The table lists the work function and density of states near the Fermi level of 14 films with (010) faces that contain silicon, calculated with r2SCAN in VASP 6.6.1. The structures had been relaxed with PBEsol before these calculations.

```
crystal           crystal structure                    film  work function (eV)  DOS within 0.2 eV of the Fermi level (states/eV per atom)
HfPtSi2(010)                 Pmc2_1                   6.8 Å                3.46                                                       0.63
ZrTiSi2(010)                 Pmc2_1                   5.1 Å                3.94                                                       1.06
TiSiGe(010)                  P2_1/c                   9.8 Å                4.02                                                       0.55
VWSi4(010)                     Cmmm                  11.7 Å                4.44                                                       0.54
HfNiSiGe(010)                P2_1/m                   7.3 Å                4.46                                                       0.63
Ti2VSi3(010)                   Amm2                   5.6 Å                4.59                                                       0.69
CoPtSiGe(010)                Pmc2_1                   6.0 Å                4.60                                                       0.51
Ti2Ir2Si3Ge(010)                  –  9 Å, Ge at the surface                4.61                                                       0.58
WSiGe(010)                       Cm                   4.6 Å                4.63                                                       0.60
NiPdSi2(010)                 Pmn2_1                  10.7 Å                4.77                                                       0.31
TiIrSi2(010)                 P2_1/m                   4.0 Å                4.92                                                       0.49
PtIrSi2(010)                 P2_1/m                   7.1 Å                4.93                                                       0.41
NiSi(010)                      Pmmn                  11.5 Å                4.97                                                       0.33
CoNiSi2(010)                 Pmn2_1                  15.5 Å                5.01                                                       0.51
```

CoNiSi2(010) has the largest work function (5.01 eV) and HfPtSi2(010) the smallest work function (3.46 eV). In most cases, the larger the work function, the lower the density of states near the Fermi level. Compared with NiPdSi2(010), CoNiSi2(010) has a larger work function (5.01 eV versus 4.77 eV) and yet a higher density of states near the Fermi level (0.51 states/eV per atom versus 0.31 states/eV per atom). Ti2VSi3(010) and TiSiGe(010) likewise deviate from the trend. With 4.59 eV, the work function of Ti2VSi3(010) is larger than the 4.02 eV of TiSiGe(010), but the density of states near the Fermi level of Ti2VSi3(010) is higher: 0.69 states/eV per atom against 0.55 states/eV per atom.